We calculated the electron affinity and ionisation energy for 8 films with (100) faces that contain sulfur and collected the results in the table below. The method was PBE, and the program was VASP 6.6.1. All structures had been relaxed with PBEsol before we ran the calculations described here.

```json
[
  {"crystal": "Sc2GeS4(100)", "crystal structure": "I-4m2", "film": "5.2 Å", "electron affinity (eV)": 3.954, "ionisation energy (eV)": 5.0},
  {"crystal": "Pb6SeS5(100)", "crystal structure": "C2/m", "film": "18.9 Å", "electron affinity (eV)": 4.075, "ionisation energy (eV)": 4.1},
  {"crystal": "CuAsS(100)", "crystal structure": "Pnma", "film": "11.3 Å", "electron affinity (eV)": 4.138, "ionisation energy (eV)": 4.3},
  {"crystal": "GaInS2(100)", "crystal structure": "Pmn2_1", "film": "9.4 Å", "electron affinity (eV)": 4.399, "ionisation energy (eV)": 5.7},
  {"crystal": "Hf2Ti2SO7(100)", "crystal structure": "–", "film": "8 Å, S at the surface", "electron affinity (eV)": 4.429, "ionisation energy (eV)": 7.3},
  {"crystal": "Pb4TeSe2S(100)", "crystal structure": "C2/m", "film": "21.3 Å", "electron affinity (eV)": 4.463, "ionisation energy (eV)": 5.1},
  {"crystal": "Zr2SO3(100)", "crystal structure": "–", "film": "10 Å, S at the surface", "electron affinity (eV)": 5.151, "ionisation energy (eV)": 6.6},
  {"crystal": "HgSO4(100)", "crystal structure": "Pmn2_1", "film": "6.6 Å", "electron affinity (eV)": 5.626, "ionisation energy (eV)": 7.5}
]
```

When we sorted the crystals by ionisation energy, the electron affinity mostly rose along with it: where the ionisation energy was higher, the electron affinity was usually larger too. Not all crystals followed this. Compared with Pb6SeS5(100), Sc2GeS4(100) had a higher ionisation energy, 5.0 eV against 4.1 eV, and still a smaller electron affinity, 3.954 eV against 4.075 eV. Among the crystals, 3 contain oxygen. Their mean electron affinity was 5.069 eV, while the others had a mean electron affinity of 4.206 eV. Of all the crystals, HgSO4(100) had the largest electron affinity (5.626 eV), while Sc2GeS4(100) had the smallest (3.954 eV).